### Computed values of effective hole mass and mean nearest-neighbour distance for crystals that contain niobium

My calculations with HSE06 in VASP 6.6.1 gave the effective hole mass and mean nearest-neighbour distance of the 9 crystals that contain niobium shown in the table. The mean atomic mass follows from the formula of each crystal and was not obtained from the calculations.

```
crystal        structure  mean atomic mass (u)  hole mass (mₑ)  mean nearest-neighbour distance (Å)
NbAu3Te3Se           R3m                   143            0.32                                2.610
NbRuAs      half-Heusler                    90            0.56                                2.553
NbRuP       half-Heusler                    75            0.56                                2.504
Li3NbTe3Se           R3m                    72            1.07                                2.544
NbAlPb2O6          Fm-3m                    63            0.42                                2.103
TaNbIn2O8             P2                    53            1.87                                1.954
BaCaScNbO6            R3                    41            3.02                                2.106
Nb2O5               C2/m                    38            1.87                                1.843
MgNbVO6               Cm                    29            2.02                                1.797
```

At the top of the range for effective hole mass is BaCaScNbO6 with 3.02 mₑ, and at the bottom is NbAu3Te3Se with 0.32 mₑ. As far as I can see, the effective hole mass tends to be smaller where the mean atomic mass is higher, with some exceptions. I noticed at least one case that does not fit. With 90 u, the mean atomic mass of NbRuAs is higher than the 63 u of NbAlPb2O6, but the effective hole mass of NbRuAs is larger, at 0.56 mₑ against 0.42 mₑ. If I only take the 5 crystals that contain oxygen, the mean effective hole mass is 1.84 mₑ. The other crystals give a mean of 0.63 mₑ.